## Crystals that contain oxygen compared by band gaps

We calculated the band gaps of 10 crystals that contain oxygen. The method was HSE03, and the runs were done in VASP 6.6.1. Before these calculations, the crystal structures had been relaxed. The method for that was PBEsol. The mean atomic mass is not a calculated result. It follows directly from the formula.

| crystal | structure | mean atomic mass (u) | band gap (eV) |
|---|---|---|---|
| HfRuPb2O6 | I4/m | 79.0 | 0.00 |
| CdO | zinc blende | 64.2 | 0.78 |
| Ba2TaSbO6 | R-3 | 67.3 | 2.47 |
| TiSn2Pb3O9 | Pm | 70.1 | 2.85 |
| NbCrO4 | I4_1md | 34.8 | 2.98 |
| Mg4ZnCdO6 | Cm | 30.9 | 3.59 |
| Zr2SiGeO8 | Cmm2 | 34.3 | 4.04 |
| Ba2TiSnO6 | Fm-3m | 53.7 | 4.22 |
| TiGeO4 | P-3m1 | 30.7 | 4.36 |
| Si2SnO6 | C222 | 30.1 | 4.83 |

Si2SnO6 has the largest band gap here, 4.83 eV. HfRuPb2O6 has the smallest, 0.00 eV. Now compare the mean atomic mass with the band gap. Crystals whose mean atomic mass is higher mostly have a smaller band gap. This is a tendency, not a strict rule. TiSn2Pb3O9 and CdO break the pattern. The mean atomic mass of TiSn2Pb3O9 is higher: 70.1 u against 64.2 u. But its band gap is larger: 2.85 eV against 0.78 eV. One more exception involves Ba2TiSnO6 and Mg4ZnCdO6. On mean atomic mass, Ba2TiSnO6 is ahead with the higher value: 53.7 u against 30.9 u. On band gap, though, Ba2TiSnO6 comes out larger: 4.22 eV against 3.59 eV. 3 of the crystals contain tin. Their average band gap comes to 3.97 eV. The other crystals average 2.60 eV.